What you see in the table are the distance to the site's neighbours, substitution energy and change in volume per atom of 17 point defects in crystals that contain silicon, calculated with PET-OMAD-S using UPET 0.3.1.

```
crystal      crystal structure                                                                defect  mean distance to neighbours (Å)  substitution energy (eV)  change in volume (%)
Co3RhSi4                    R3  Ag-doped, +1.6% biaxial strain in the (0001) plane, cell of 32 atoms                           2.6390                      2.99                 0.918
CoNiSi4                   R-3m                                            Sn-doped, cell of 24 atoms                           2.6143                      1.66                 3.526
Ni6Pt2Si3Ge                 Pm                                            As-doped, cell of 24 atoms                           2.5932                      1.50                 1.904
PdPtSiGe                P2_1/m                                            Bi-doped, cell of 32 atoms                           2.8290                      1.34                 2.658
Si5Ge                     P3m1                                            In-doped, cell of 36 atoms                           2.5195                      1.18                 1.454
Si2GeSn                  P-4m2                                            Bi-doped, cell of 32 atoms                           2.7054                      1.03                 2.382
PtSi                      Pnma                                            Sn-doped, cell of 32 atoms                           2.7353                      0.82                 1.925
Ti4Si5Ge3                   C2                                            Sb-doped, cell of 36 atoms                           2.7714                      0.74                 1.550
Ti5Si3                P6_3/mcm                                            Hf-doped, cell of 48 atoms                           2.6520                      0.64                 0.896
SiGe7                     P3m1                                            In-doped, cell of 32 atoms                           2.5529                      0.58                 1.911
Si7Ge                       Pm                                             N-doped, cell of 32 atoms                           1.9754                      0.53                −4.641
SiGe3                     R-3m                                            Al-doped, cell of 32 atoms                           2.4286                      0.30                 0.709
Si3Ge                      R3m                                            Ga-doped, cell of 28 atoms                           2.3721                      0.27                 0.169
SiGe4C5                     Cm                                            Ga-doped, cell of 30 atoms                           2.0161                     −0.05                −0.010
TaWSi4                    Cmmm                                             V-doped, cell of 36 atoms                           2.5868                     −0.18                −1.047
WMoSi4                      P2                                            Nb-doped, cell of 36 atoms                           2.6310                     −0.72                 0.584
TaSiC2                  P6_3mc                                             N-doped, cell of 48 atoms                           2.0206                     −1.94                −0.355
```

Of all the crystals here, Ag-doped Co3RhSi4 has the highest substitution energy, at 2.99 eV, and N-doped TaSiC2 has the lowest, at −1.94 eV. Roughly speaking, the crystals that have the higher substitution energy are also the ones with the larger change in volume per atom, though there are exceptions. Not every pair fits. For Ag-doped Co3RhSi4 the substitution energy is 2.99 eV and for Bi-doped Si2GeSn it is 1.03 eV, so Ag-doped Co3RhSi4 is ahead there. Its change in volume per atom, however, is smaller: 0.918 % for Ag-doped Co3RhSi4, 2.382 % for Bi-doped Si2GeSn. N-doped Si7Ge and Nb-doped WMoSi4 break the pattern too. N-doped Si7Ge has the higher substitution energy of the two (0.53 eV against −0.72 eV), but its change in volume per atom of −4.641 % is smaller than the 0.584 % of Nb-doped WMoSi4.

The defects are neutral, and their energies are for atoms exchanged with the pure elements.